This table covers 8 crystals of space group R3m that contain nitrogen. For each, it gives the volume per atom, band gap and minimum optical phonon frequency, calculated with r2SCAN in the unnamed plane-wave code.

```
crystal    volume per atom (Å³)  band gap (eV)  min. optical phonon at Γ (cm⁻¹)
MgSiN2                    10.80           2.14                              214
ZnSiN2                    10.45           1.16                              173
ZnGeN2                    11.53           0.00                              125
ZnSnN2                    13.59           0.00                               95
InBSbN                    17.33           0.00                               84
AlGa3InN5                 11.98           1.17                               72
Ga8As4P3N                 20.20           0.00                               65
GaInSbN                   21.67           0.00                               61
```

The minimum optical phonon frequency ranges from 61 cm⁻¹ for GaInSbN to 214 cm⁻¹ for MgSiN2. Crystals with a larger volume per atom tend to have a lower minimum optical phonon frequency. MgSiN2 and ZnSiN2 go against this trend. The volume per atom of MgSiN2 is larger (10.80 Å³ against 10.45 Å³). Yet its minimum optical phonon frequency is higher: 214 cm⁻¹ against 173 cm⁻¹. The mean minimum optical phonon frequency is 66 cm⁻¹ among the 3 crystals that contain gallium and 138 cm⁻¹ among the remaining ones. In the series ZnSiN2 173 cm⁻¹, ZnGeN2 125 cm⁻¹, ZnSnN2 95 cm⁻¹, one element moves down its group. The minimum optical phonon frequency falls at each step. These calculations do not show whether all of these crystals can be made. Some exist only on paper.